# Computed band gap, ionisation energy, mean nearest-neighbour distance and surface energy for a set of films that contain phosphorus

The 9 films that contain phosphorus below are listed with their band gap, ionisation energy, mean nearest-neighbour distance and surface energy, computed by r2SCAN in the unnamed plane-wave code.

<table>
<tr><th>crystal</th><th>crystal structure</th><th>film</th><th>band gap (eV)</th><th>ionisation energy (eV)</th><th>mean nearest-neighbour distance (Å)</th><th>surface energy (J/m²)</th></tr>
<tr><td>ThAgPO(100)</td><td>P4/nmm</td><td>4.0 Å</td><td>0.5</td><td>4.1</td><td>2.3957</td><td>1.173</td></tr>
<tr><td>Ca4P2O(100)</td><td>I4/mmm</td><td>11.3 Å</td><td>0.4</td><td>3.0</td><td>2.5094</td><td>1.024</td></tr>
<tr><td>AlGa3P2N2(010)</td><td>Cm</td><td>7.0 Å</td><td>2.0</td><td>5.6</td><td>1.9897</td><td>0.914</td></tr>
<tr><td>AlGaInP3(010)</td><td>Imm2</td><td>7.9 Å</td><td>1.5</td><td>5.6</td><td>2.3741</td><td>0.860</td></tr>
<tr><td>CuP2(110)</td><td>P2_1/c</td><td>3.5 Å</td><td>0.4</td><td>5.0</td><td>2.2262</td><td>0.844</td></tr>
<tr><td>CdSiP2(110)</td><td>I-42d</td><td>18.0 Å</td><td>1.4</td><td>5.7</td><td>2.3130</td><td>0.814</td></tr>
<tr><td>InP(11-20)</td><td>wurtzite</td><td>6.3 Å</td><td>1.6</td><td>5.7</td><td>2.5270</td><td>0.696</td></tr>
<tr><td>In3P2N(11-20)</td><td>P3m1</td><td>5.9 Å</td><td>0.8</td><td>5.2</td><td>2.3211</td><td>0.679</td></tr>
<tr><td>Al5SbAs3P(11-20)</td><td>R3m</td><td>4.0 Å</td><td>2.3</td><td>5.9</td><td>2.3851</td><td>0.623</td></tr>
</table>

Crystals that contain aluminium (3 in the table) average 1.9 eV in band gap, against 0.8 eV for the others. Crystals with a larger band gap tend to have a higher ionisation energy. Counter to this, AlGa3P2N2(010) combines a larger band gap than CdSiP2(110) (2.0 eV against 1.4 eV) with a lower ionisation energy (5.6 eV against 5.7 eV).